For 10 point defects in crystals that contain oxygen, the gap between filled and empty levels and maximum atomic spin moment listed in the table are results of calculations carried out with VASP 6.6.1 at the r2SCAN+D4 level. All crystals were first relaxed at the PBEsol level, and these structures were then used throughout.

```
crystal	crystal structure	defect	gap between filled and empty levels (eV)	max. spin moment of an atom (μB)
CsCuO	Cmcm	12.5% F	0.455	0.2
LiAlO2	R-3m	Al vacancy, cell of 27 atoms	0.000	0.4
Mg3Zn4O7	R3m	Zn vacancy (site 1 of 4), cell of 41 atoms	0.000	0.4
AlBiO3	R3c	Al vacancy, cell of 39 atoms	0.000	0.1
MgO	rock salt	As-doped, cell of 32 atoms	0.000	0.3
Al3NO3	R-3m	N vacancy, cell of 55 atoms	0.880	0.2
MgZnO2	P4/mmm	Cu-doped, −1.5% biaxial strain in the (001) plane, cell of 32 atoms	0.664	0.6
SiO2	C2	Ag-doped, cell of 24 atoms	0.211	0.2
In2CdO4	spinel	Cd vacancy, cell of 27 atoms	0.223	0.4
Mg4Zn3O7	R-3m	11.1% Au	0.659	0.5
```

Across the table, the maximum atomic spin moment and the gap between filled and empty levels appear largely unrelated. Averaged over the 3 crystals that contain zinc, the maximum atomic spin moment is 0.5 μB, while the other crystals average 0.3 μB. Of the crystals in the table, Cu-doped MgZnO2 has the largest maximum atomic spin moment, at 0.6 μB, while the Al vacancy in AlBiO3 has the smallest, at 0.1 μB.